Table of layer spacing, mean nearest-neighbour distance and ionisation energy for sheets that contain iodine

The table lists the layer spacing, mean nearest-neighbour distance and ionisation energy of 7 sheets that contain iodine, as calculated with rVV10 in the unnamed plane-wave code.

| crystal | form | layer spacing (Å) | mean nearest-neighbour distance (Å) | ionisation energy (eV) |
|---|---|---|---|---|
| Ge3SnI8 | 2 layers | 6.96 | 3.082 | 5.856 |
| ThTe2I2 | 2 layers | 7.23 | 3.031 | 5.528 |
| GePbI2Br2 | 2 layers | 6.65 | 2.987 | 6.407 |
| GeSnI2Br2 | 3 layers | 6.65 | 2.975 | 6.042 |
| MgI2 | 2 layers | 6.84 | 2.953 | 6.469 |
| InBiI2Br4 | 2 layers | 6.53 | 2.833 | 6.718 |
| ZnI2 | 3 layers | 6.22 | 2.663 | 5.998 |

Among these crystals, the layer spacing of ThTe2I2 is the largest, at 7.23 Å. That of ZnI2 is the smallest, at 6.22 Å. Crystals with a larger mean nearest-neighbour distance tend to have a larger layer spacing as well. The tendency does not hold for every pair. For GePbI2Br2, the mean nearest-neighbour distance is larger than for MgI2 (2.987 Å and 2.953 Å), but the layer spacing is smaller (6.65 Å and 6.84 Å).